# A table of elastic constant C12, effective electron mass and elastic constant C13 for crystals of two elements

The table below lists the elastic constant C12, effective electron mass and elastic constant C13 of 6 crystals of two elements, all calculated with r2SCAN+D3(BJ) in VASP 6.6.1.

| crystal | C12 (GPa) | electron mass (mₑ) | C13 (GPa) |
|---|---|---|---|
| HS (P4_12_12) | 11 | 1.315 | 8 |
| HSe (P4_12_12) | 9 | 0.887 | 8 |
| SiS2 (P4_2/nmc) | -9 | 0.391 | 10 |
| SnSe2 (CdI2 type) | 30 | 0.328 | 13 |
| AuBr (P4_2/ncm) | 19 | 0.710 | 14 |
| HgBr (I4/mmm) | 19 | 0.353 | 16 |

A larger effective electron mass mostly comes with a lower elastic constant C13 in this table, though not in every case. Exceptions exist. For AuBr, the effective electron mass is 0.710 mₑ and the elastic constant C13 14 GPa, for SiS2 they are 0.391 mₑ and 10 GPa, so the effective electron mass of AuBr is larger while its elastic constant C13 is higher. For effective electron mass, the extremes are HS (1.315 mₑ), with the largest value, and SnSe2 (0.328 mₑ), with the smallest value.